### Crystals of space group P3m1, band gap and volume per atom

For 9 crystals of space group P3m1 I computed the band gap and volume per atom using SCAN as implemented in GPAW. The values are collected below. Mean atomic masses follow from the formulas and are given here only for comparison.

```
crystal	band gap (eV)	volume per atom (Å³)	mean atomic mass (u)
Hg2TeSe	0.00	31.70	152
Cd2TeSe	0.56	31.47	108
InAlSb2	0.54	31.57	96
In3SbAsP	0.00	29.24	95
Zn2TeSe	0.95	25.21	84
TaGe2B	0.00	16.74	84
In2AsP	0.43	26.80	84
SiSn	0.61	26.93	73
GaAlAs2	1.08	22.84	62
```

I see the mean atomic mass and the volume per atom rising together in most cases: a crystal with a higher mean atomic mass usually has a larger volume per atom. Zn2TeSe does not fit this: its mean atomic mass is higher than that of SiSn (84 u against 73 u), yet its volume per atom is smaller (25.21 Å³ against 26.93 Å³).

In the series Zn2TeSe 25.21 Å³, Cd2TeSe 31.47 Å³, Hg2TeSe 31.70 Å³, where only one element changes down its group, the volume per atom increases every time. The volume per atom ranges from 16.74 Å³ for TaGe2B to 31.70 Å³ for Hg2TeSe.